### Volume per atom and maximum zone-centre phonon frequency without LO shift of crystals of space group P4_2/mnm that contain oxygen

Using UPET 0.3.1 with PET-OMAD-S, I calculated the volume per atom and maximum zone-centre phonon frequency without LO shift of 11 crystals of space group P4_2/mnm that contain oxygen, as listed below.

<table>
<tr><th>crystal</th><th>volume per atom (Å³)</th><th>max. phonon at Γ, no LO shift (cm⁻¹)</th></tr>
<tr><td>SnO2</td><td>12.18</td><td>723</td></tr>
<tr><td>SiO2</td><td>7.86</td><td>911</td></tr>
<tr><td>GeO2</td><td>9.42</td><td>809</td></tr>
<tr><td>CdO</td><td>16.84</td><td>476</td></tr>
<tr><td>WO2</td><td>10.98</td><td>736</td></tr>
<tr><td>ZnO</td><td>12.35</td><td>567</td></tr>
<tr><td>BeO</td><td>7.15</td><td>963</td></tr>
<tr><td>CuO</td><td>11.60</td><td>534</td></tr>
<tr><td>MgO</td><td>12.46</td><td>591</td></tr>
<tr><td>HfO2</td><td>12.38</td><td>772</td></tr>
<tr><td>TiO2</td><td>10.32</td><td>779</td></tr>
</table>

The volume per atom and the maximum zone-centre phonon frequency without LO shift tended to move in opposite directions: where the volume per atom was larger, the maximum zone-centre phonon frequency without LO shift was mostly lower. This did not hold for HfO2 compared with CuO. With a larger volume per atom of 12.38 Å³ against 11.60 Å³, HfO2 still had a higher maximum zone-centre phonon frequency without LO shift, 772 cm⁻¹ against 534 cm⁻¹. The volume per atom ranged from 7.15 Å³ for BeO up to 16.84 Å³ for CdO.